### Calculated volume per atom and formation energy for crystals of two elements

Each row is one of 12 crystals of two elements, with its calculated volume per atom and formation energy. The method was SevenNet-0, and the program was SevenNet.

```
crystal,structure,volume per atom (Å³),formation energy (eV/atom)
GaSi,rock salt,17.60,0.1430
HfNi2,cubic Laves,13.76,-0.4904
NiAs,NiAs type,14.44,-0.2994
CaCu5,P6/mmm,15.17,-0.1291
MgAl,R-3m,19.45,0.0294
SiO2,I-4,16.70,-2.8419
Li5Mg,P-62m,19.93,-0.0167
AlNi,R-3m,12.50,-0.4428
PtTe,NiAs type,22.35,-0.2587
IrAs2,P2_1/c,18.05,-0.4725
Sc8Te,P-62m,24.41,-0.3080
Ni4Re,I4/m,11.65,-0.0632
```

The largest volume per atom belongs to Sc8Te (24.41 Å³), and the smallest volume per atom to Ni4Re (11.65 Å³). Here the formation energy of a crystal does not help to predict its volume per atom. The mean volume per atom is 13.09 Å³ for the 4 crystals that contain nickel, and 19.21 Å³ for the rest.